**Survey of Poisson's ratio, Young's modulus and elastic constant C44 across crystals that contain scandium**

We consider 14 crystals that contain scandium. Their Poisson's ratio, Young's modulus and elastic constant C44 were computed in MACE at the MACE-MPA-0 level and are listed below.

\begin{tabular}{lrrrr}
\hline
crystal & structure & Poisson's ratio & Young's modulus (GPa) & C44 (GPa) \\
\hline
Sc3SnB & Pm-3m & 0.164 & 143 & 57.5 \\
YSc2N3 & P-3m1 & 0.191 & 347 & 145.4 \\
Sc4AlN5 & R-3m & 0.209 & 364 & 141.1 \\
Sc6Ga2O & Fm-3m & 0.247 & 118 & 58.5 \\
La3ScN & Pm-3m & 0.247 & 75 & 36.5 \\
ScIn2N3 & P-3m1 & 0.258 & 237 & 77.8 \\
ScBi & rock salt & 0.261 & 86 & 25.1 \\
ScNiBi & half-Heusler & 0.275 & 131 & 49.8 \\
ScAlIn2N4 & I-4 & 0.317 & 138 & 71.2 \\
ScAlSb2O6 & R3m & 0.323 & 98 & 23.8 \\
Sc2SnPbO6 & R3 & 0.325 & 145 & 50.7 \\
ScIn2BiO6 & P-3m1 & 0.349 & 126 & 59.9 \\
ScAlBi2O6 & P-6m2 & 0.351 & 118 & 76.7 \\
ScInCu2O4 & P-3m1 & 0.366 & 99 & 15.2 \\
\hline
\end{tabular}

Among these crystals, the Young's modulus of Sc4AlN5 is highest, namely 364 GPa. That of La3ScN is lowest, namely 75 GPa. On the whole, the Young's modulus is higher where the elastic constant C44 is higher. This is a tendency, not a law.

ScAlBi2O6 is an exception. Its elastic constant C44 is higher than that of Sc2SnPbO6 (76.7 GPa against 50.7 GPa). Yet its Young's modulus, 118 GPa, is lower than that of Sc2SnPbO6, 145 GPa. La3ScN and ScInCu2O4 also run against the tendency. With 36.5 GPa, the elastic constant C44 of La3ScN is higher than the 15.2 GPa of ScInCu2O4. The Young's modulus of La3ScN, at 75 GPa, is lower than that of ScInCu2O4, at 99 GPa. In elastic constant C44, ScIn2N3 and ScAlBi2O6 are nearly alike, at 77.8 GPa and 76.7 GPa. In Young's modulus they differ clearly, at 237 GPa and 118 GPa. Consider the 5 crystals that contain nitrogen. Their mean Young's modulus is 232 GPa. The remaining crystals average 118 GPa.